The values of band gap and ionisation energy below were calculated, not measured. They cover 7 films with (11-20) faces and were obtained with HSE06@PBE in GPAW. All structures come from an earlier relaxation with PBEsol.

\begin{tabular}{lrrrr}
\hline
crystal & crystal structure & film & band gap (eV) & ionisation energy (eV) \\
\hline
NaSbTeSe(11-20) & R3m & 8.4 Å & 1.5 & 4.74 \\
LiInS2(11-20) & R3m & 3.8 Å & 4.0 & 7.08 \\
LaAgF4(11-20) & R-3m & 6.2 Å & 4.7 & 7.08 \\
AlInAsP(11-20) & P3m1 & 8.1 Å & 2.1 & 5.68 \\
Ca2IN(11-20) & R-3m & 5.6 Å & 1.5 & 3.80 \\
Mg5Zn5Se6O4(11-20) & – & 10 Å, O at the surface & 2.8 & 6.11 \\
MgSe(11-20) & wurtzite & 10.5 Å & 3.7 & 6.88 \\
\hline
\end{tabular}

Sorting by the band gap roughly sorts the crystals by the ionisation energy as well, in the same direction.